We calculated the volume per atom, density and formation energy of 7 crystals that contain niobium. The method was MACE-MPA-0, and the program was MACE. The mean atomic mass is not a calculated result. It follows directly from the chemical formula.

```
crystal           volume per atom (Å³)  density (g/cm³)  mean atomic mass (u)  formation energy (eV/atom)
Ti3Nb2Cr3N8 (Pm)                   9.4              6.6                    37                     −1.0508
Ti3NbB4 (Pm)                      10.8              5.4                    35                     −0.8412
Zr3NbC2N2 (R-3m)                  12.2              7.1                    52                     −1.2602
Ta2NbGe6 (C222)                   16.2             10.1                    99                     −0.2779
Nb2AgRu (P4/mmm)                  17.0              9.6                    99                      0.0078
Nb3Au (Pm-3n)                     17.8             11.1                   119                     −0.0991
RbLiNb2S6 (R32)                   22.0              3.6                    47                     −0.8381
```

The density of Nb3Au is the highest in this set, at 11.1 g/cm³. At the other end, RbLiNb2S6 has a density of 3.6 g/cm³. Sorting by density roughly sorts the crystals by mean atomic mass as well. Where the density is higher, the mean atomic mass is usually higher. An example against the trend is Ti3Nb2Cr3N8. Its density of 6.6 g/cm³ exceeds the 3.6 g/cm³ of RbLiNb2S6. Its mean atomic mass of 37 u is nonetheless lower than that of RbLiNb2S6, which is 47 u. Despite heavier atoms, RbLiNb2S6 is less dense than Ti3Nb2Cr3N8. The larger volume per atom of RbLiNb2S6 is the cause. It amounts to 22.0 Å³, against 9.4 Å³ for Ti3Nb2Cr3N8, and density is mean atomic mass over volume per atom. Whether every crystal listed here can be made is not shown by these calculations. Some are known only on paper.